Crystals that contain tungsten: maximum zone-centre phonon frequency without LO shift, shear modulus and minimum optical phonon frequency

Calculations with LDA in the unnamed plane-wave code gave the maximum zone-centre phonon frequency without LO shift, shear modulus and minimum optical phonon frequency shown here for 10 crystals that contain tungsten. The mean atomic mass follows directly from the formula of each crystal and is not a result of the calculations.

```
crystal   structure  max. phonon at Γ, no LO shift (cm⁻¹)  mean atomic mass (u)  shear modulus (GPa)  min. optical phonon at Γ (cm⁻¹)
WMoSi4         Cmmm                                448.44                  65.4                  200                           178.91
WN          WC type                                495.11                  98.9                  192                           491.69
Ta2WN3          R32                                587.94                  98.0                  229                           178.38
HfWN2         P-6m2                                601.52                  97.6                  218                           134.08
W3Mo5N8        Pmm2                                625.42                  71.5                  239                            86.82
TiWO4          Cmmm                                712.30                  49.3                  115                           138.68
WMo2C3        P-6m2                                735.20                  68.6                  277                           171.86
WMoO4          Cmmm                                758.51                  57.3                  155                           135.03
WSiGe2O8       C2/m                                813.74                  40.4                  154                           150.90
WSiGe2O8       Cmm2                                843.45                  40.4                  140                           165.45
```

The table shows a tendency for the shear modulus to be higher in crystals whose mean atomic mass is higher. The tendency does not hold in every case. Compare WN and WMo2C3: the former has the higher mean atomic mass (98.9 u against 68.6 u), but its shear modulus is lower (192 GPa against 277 GPa).